# Worked example: elastic constant C44, c-axis lattice thermal conductivity at 300 K, Poisson's ratio and minimum direct gap of crystals of space group P3m1

Here we look at 7 crystals of space group P3m1. For each one, the elastic constant C44, c-axis lattice thermal conductivity at 300 K, Poisson's ratio and minimum direct gap were calculated with PBEsol, using VASP.

```
crystal	C44 (GPa)	c-axis lattice thermal conductivity at 300 K (W/(m K))	Poisson's ratio	minimum direct gap (eV)
MgCdHgSe3	12.7	1	0.37	0.2
MgCdHgTe3	11.2	1	0.35	0.3
ScAlAs2	6.8	3	0.41	1.6
ZnCd2Te3	14.3	5	0.33	0.7
YScAlN3	124.9	8	0.25	1.4
MgBeSe2	16.6	12	0.32	2.6
InBSbP	33.8	23	0.25	0.5
```

As a rule, crystals with a higher Poisson's ratio have a lower elastic constant C44, though there are exceptions. Compare MgCdHgSe3 with MgCdHgTe3. Although MgCdHgSe3 has the higher Poisson's ratio of the two (0.37 and 0.35), its elastic constant C44 of 12.7 GPa is higher than the 11.2 GPa of MgCdHgTe3.